# Calculated outward shift of the neighbours, maximum shift of a host atom and defect formation energy for point defects in crystals that contain niobium

This page lists the outward shift of the neighbours, maximum shift of a host atom and defect formation energy of 10 point defects in crystals that contain niobium. I calculated all values with PET-OMAD-S in UPET.

| crystal | crystal structure | defect | mean outward shift of neighbours (Å) | max. shift of a host atom (Å) | defect formation energy (eV) |
|---|---|---|---|---|---|
| NbAsP | C2/m | As-on-Nb antisite, cell of 36 atoms | 0.11 | 0.20 | 3.5 |
| Ti4Nb3Al9 | P4/mmm | Al-on-Ti antisite (site 3 of 3), cell of 32 atoms | 0.00 | 0.09 | 0.6 |
| Ti3NbC2 | Imm2 | Ti vacancy (site 1 of 3), cell of 23 atoms | 0.07 | 0.09 | 4.6 |
| Ti2TaNbC4 | P2/m | Ti vacancy (site 2 of 2), cell of 31 atoms | 0.04 | 0.08 | 6.9 |
| Nb3Mo13 | Pm-3m | Mo vacancy (site 4 of 4), cell of 31 atoms | -0.02 | 0.07 | 3.0 |
| NbAlN2 | P-3m1 | Nb-on-Al antisite, +2.4% biaxial strain in the (0001) plane, cell of 36 atoms | 0.05 | 0.05 | 0.7 |
| TaNbP2 | Cm | P vacancy (site 6 of 6), cell of 35 atoms | -0.01 | 0.05 | 4.3 |
| Nb2N | P-31m | N vacancy (site 2 of 2), cell of 26 atoms | 0.00 | 0.04 | 0.9 |
| TaNbN2 | Pmma | N vacancy (next to 2 Nb and 4 Ta), cell of 31 atoms | -0.03 | 0.04 | 2.3 |
| Ta2Nb3P5 | P-6m2 | P vacancy (site 3 of 3), cell of 29 atoms | -0.01 | 0.02 | 4.2 |

Sorting by maximum shift of a host atom puts the crystals roughly, but not exactly, in order of rising outward shift of the neighbours. The Mo vacancy in Nb3Mo13 does not fit the trend. Compared with the N vacancy in Nb2N, its maximum shift of a host atom is larger (0.07 Å against 0.04 Å), while its outward shift of the neighbours is smaller (-0.02 Å against 0.00 Å). The largest maximum shift of a host atom in the table belongs to the As-on-Nb antisite in NbAsP (0.20 Å), the smallest to the P vacancy in Ta2Nb3P5 (0.02 Å). All defects here are neutral. Their energies refer to exchanging atoms with the pure elements.